Crystals that contain antimony: effective hole mass, mean nearest-neighbour distance and density

We list below the effective hole mass, mean nearest-neighbour distance and density of 12 crystals that contain antimony. None of these numbers is measured: all come from r2SCAN calculations run in GPAW 26.7.0.

```
crystal     structure  hole mass (mₑ)  mean nearest-neighbour distance (Å)  density (g/cm³)
NaCdSb         P4/nmm            0.17                                 3.03            5.188
Rb2AgSbCl6      Fm-3m            0.38                                 2.86            3.404
Al5GaSb6           Cm            0.18                                 2.67            4.421
AlGa4Sb5         Imm2            0.09                                 2.65            5.267
Na3SbS4         I-43m            1.00                                 2.57            2.871
ZnAlSbSe          R3m            0.23                                 2.51            4.655
Al4SbAs3         Amm2            0.25                                 2.49            3.852
Ga4SbAs3         Pmm2            0.09                                 2.48            5.350
B3Sb2As          Imm2            0.21                                 2.14            5.892
TlSbO3            R-3            0.78                                 2.10            6.821
Sr2AlSbO6       Fm-3m            0.98                                 2.09            5.943
TaSbO5           P2/m            1.48                                 1.92            6.740
```

On the whole, the mean nearest-neighbour distance is smaller where the density is higher, although this is a tendency and not a strict rule. NaCdSb and Na3SbS4 go against the tendency. Although the density of NaCdSb is higher (5.188 g/cm³ versus 2.871 g/cm³), its mean nearest-neighbour distance is larger than that of Na3SbS4 (3.03 Å versus 2.57 Å). The mean nearest-neighbour distance is largest for NaCdSb, at 3.03 Å, and smallest for TaSbO5, at 1.92 Å.